### Crystals of space group I-4m2 that contain tellurium compared by lattice parameter a, Poisson's ratio and transverse speed of sound

For 6 crystals of space group I-4m2 that contain tellurium, the lattice parameter a, Poisson's ratio and transverse speed of sound listed here come from calculations with LDA, carried out in SIESTA.

```
crystal     a (Å)  Poisson's ratio  transverse speed of sound (km/s)
Hg3Te2Se     4.51             0.38                              1.31
Cd3Te2Se     4.47             0.37                              1.55
Mg3Te2Se     4.44             0.36                              1.90
Mg5TeSe4     4.25             0.36                              2.15
Zn3Te2Se     4.20             0.32                              2.04
Al2CuAsTe2   4.13             0.31                              2.46
```

The Poisson's ratio spans a range from 0.31 for Al2CuAsTe2 up to 0.38 for Hg3Te2Se. Broadly speaking, a larger lattice parameter a goes hand in hand with a higher Poisson's ratio in this table. Replacing a single element with the next one down its group of the periodic table raises the Poisson's ratio at every step: Zn3Te2Se 0.32, Cd3Te2Se 0.37, Hg3Te2Se 0.38.